Computed maximum shift of a host atom, defect formation energy and outward shift of the neighbours of selected germanium vacancies

The following table gives calculated maximum shift of a host atom, defect formation energy and outward shift of the neighbours for 9 germanium vacancies. The calculations used MACE-MPA-0 and were carried out with MACE.

| crystal | crystal structure | defect | max. shift of a host atom (Å) | defect formation energy (eV) | mean outward shift of neighbours (Å) |
|---|---|---|---|---|---|
| SiGe3Sn2N8 | Pm | Ge vacancy (site 3 of 3), cell of 27 atoms | 0.273 | 8.30 | 0.0 |
| GeC | R3m | Ge vacancy (site 4 of 5), cell of 29 atoms | 0.273 | 4.85 | 0.3 |
| V6GaGe | Pm-3 | Ge vacancy, cell of 31 atoms | 0.050 | 4.07 | 0.0 |
| Si5Ge3 | R3m | Ge vacancy (site 2 of 3), cell of 31 atoms | 0.279 | 2.42 | -0.2 |
| Ge11C | P3m1 | Ge vacancy (site 11 of 11), cell of 35 atoms | 0.405 | 1.88 | -0.4 |
| Si11Ge3 | R3m | Ge vacancy (next to 4 Ge), cell of 41 atoms | 0.409 | 1.69 | -0.4 |
| SiGe2Sn | P3m1 | Ge vacancy (site 6 of 6), cell of 35 atoms | 0.479 | 0.88 | -0.4 |
| Ge3SnTe3Se | Pm | Ge vacancy (site 2 of 3), cell of 31 atoms | 0.459 | -0.01 | 0.1 |
| Si3GeSnC3 | P3m1 | Ge vacancy, cell of 31 atoms | 0.452 | -0.79 | -0.3 |

Of the crystals listed, the Ge vacancy in SiGe3Sn2N8 has the highest defect formation energy (8.30 eV) and the Ge vacancy in Si3GeSnC3 the lowest (-0.79 eV). A larger maximum shift of a host atom goes, for most of the crystals, with a lower defect formation energy. The Ge vacancy in SiGe2Sn and the Ge vacancy in Si3GeSnC3 run against the tendency: with a maximum shift of a host atom of 0.479 Å against 0.452 Å, the Ge vacancy in SiGe2Sn has the larger maximum shift of a host atom, whereas its defect formation energy, 0.88 eV against -0.79 eV, is higher.

Defect energies are given for neutral defects, with atoms exchanged with the pure elements.